Below are the electron affinity and band gap of 10 films with (010) faces. All values come from calculations with PW91 in Quantum ESPRESSO. The crystal structures were relaxed beforehand with PBEsol.

| crystal | crystal structure | film | electron affinity (eV) | band gap (eV) |
|---|---|---|---|---|
| RbC2N3(010) | Pbcm | 9.8 Å | 1.76 | 4.5 |
| Zr3Si3Br2N6F4(010) | – | 7 Å, Br at the surface | 3.02 | 2.8 |
| Zr3Si3N6Cl2F4(010) | – | 7 Å, Cl at the surface | 3.16 | 2.8 |
| ZrSiN2F2(010) | – | 7 Å, F at the surface | 3.22 | 2.7 |
| Zr3Si3H2N6F4(010) | – | 7 Å, H at the surface | 3.11 | 2.5 |
| HfSnO4(010) | – | 7 Å, O at the surface | 5.42 | 2.3 |
| AlBN2(010) | Pmc2_1 | 20.1 Å | 3.21 | 2.0 |
| Ta2O5(010) | Cmmm | 6.5 Å | 3.65 | 2.0 |
| RbHfAgTe3(010) | P2_1/m | 12.5 Å | 3.72 | 1.0 |
| Hf3Sn3Se4O8(010) | – | 7 Å, Se at the surface | 5.22 | 0.6 |

As a tendency, a larger band gap goes with a smaller electron affinity. A few crystals may depart from it. The trend does not hold for HfSnO4(010) and RbHfAgTe3(010). Although HfSnO4(010) has the larger band gap, 2.3 eV compared with 1.0 eV, its electron affinity of 5.42 eV is larger than that of RbHfAgTe3(010), 3.72 eV. Among the crystals, 3 contain hafnium. Their mean band gap is 1.3 eV, while the other crystals have a mean of 2.8 eV. With 4.5 eV, the band gap of RbC2N3(010) is the largest in the table. The band gap of Hf3Sn3Se4O8(010), 0.6 eV, is the smallest.